### Table of minimum direct gap and effective hole mass for crystals that contain nitrogen

Here we collect the minimum direct gap and effective hole mass of 21 crystals that contain nitrogen. The values come from calculations with GLLB-SC, run in GPAW 26.7.0. A separate relaxation with PBE gave the crystal structures used here. The mean atomic mass is set by the formula of each crystal. The calculations do not affect it.

```
crystal,minimum direct gap (eV),mean atomic mass (u),hole mass (mₑ)
GaInN2 (Pmn2_1),1.018,53,0.25
Ga2B3As2N3 (Cm),1.227,36,0.28
Ga3InN4 (Pc),1.887,48,0.43
AlGa3In2N6 (Cm),1.975,46,0.46
GaN (P6_3/mmc),2.164,42,0.48
Ga2B3P2N3 (Cm),2.472,28,0.39
B6PN5 (Cm),2.832,14,0.35
Al2GaInN4 (Pm),2.834,37,0.65
Ti2N2O (Cc),2.840,28,1.62
Al2InN3 (Cm),2.884,35,0.75
Sc2AlN3 (P-3m1),3.174,26,0.53
AlGa2N3 (P3m1),3.586,35,0.51
Hf3Si3N8 (R-3m),3.586,52,0.74
YAl3Ga2N6 (P3m1),3.655,33,1.27
Sc4Ga3BN8 (Pm),3.662,32,1.26
MgGeN2 (R-3m),4.245,31,0.76
TiSi2GeN4O2 (P1),4.577,26,3.42
HfSiGe2N4O2 (P1),4.851,44,4.19
HfNF (Pmn2_1),4.852,70,1.15
Hf3Si3N8 (R3),4.877,52,2.64
Si3Ge3N8 (Pm),4.980,30,1.47
```

In most cases, a larger effective hole mass comes with a larger minimum direct gap. Ti2N2O and MgGeN2 break the pattern. The effective hole mass is 1.62 mₑ for Ti2N2O and 0.76 mₑ for MgGeN2. The minimum direct gap is 2.840 eV for Ti2N2O and 4.245 eV for MgGeN2, so that of Ti2N2O is smaller. A mean minimum direct gap of 4.663 eV holds for the 4 crystals that contain germanium. The other crystals have a mean minimum direct gap of 2.913 eV.